For this table we took 8 films with (10-10) faces and ran HSE06 calculations in the unnamed code to get their ionisation energy, band gap and electron affinity. We did not relax the structures in these runs. That had been done beforehand with r2SCAN.

| crystal | crystal structure | film | ionisation energy (eV) | band gap (eV) | electron affinity (eV) |
|---|---|---|---|---|---|
| ThNa2F6(10-10) | P-62m | 20.7 Å | 9.4 | 8.56 | 0.833 |
| MoBiF6(10-10) | R-3 | 4.9 Å | 6.3 | 3.16 | 3.176 |
| AlP(10-10) | wurtzite | 13.4 Å | 6.2 | 2.48 | 3.682 |
| Ge(10-10) | P6_3/mmc | 3.5 Å, H-capped | 5.2 | 2.38 | 2.842 |
| CdCN2(10-10) | R-3m | 6.1 Å | 5.9 | 1.61 | 4.283 |
| In6SbAs2P3(10-10) | P31m | 6.5 Å | 5.5 | 1.51 | 4.029 |
| GaIn5N6(10-10) | P31m | 10.4 Å | 5.7 | 1.27 | 4.420 |
| Sc2InN3(10-10) | P-3m1 | 8.4 Å | 4.0 | 0.79 | 3.222 |

As a tendency rather than a strict rule, the crystals with the larger band gaps also had the higher ionisation energies. Take Ge(10-10) and GaIn5N6(10-10). Ge(10-10) had a larger band gap (2.38 eV vs. 1.27 eV) but a lower ionisation energy (5.2 eV vs. 5.7 eV), which went against the trend.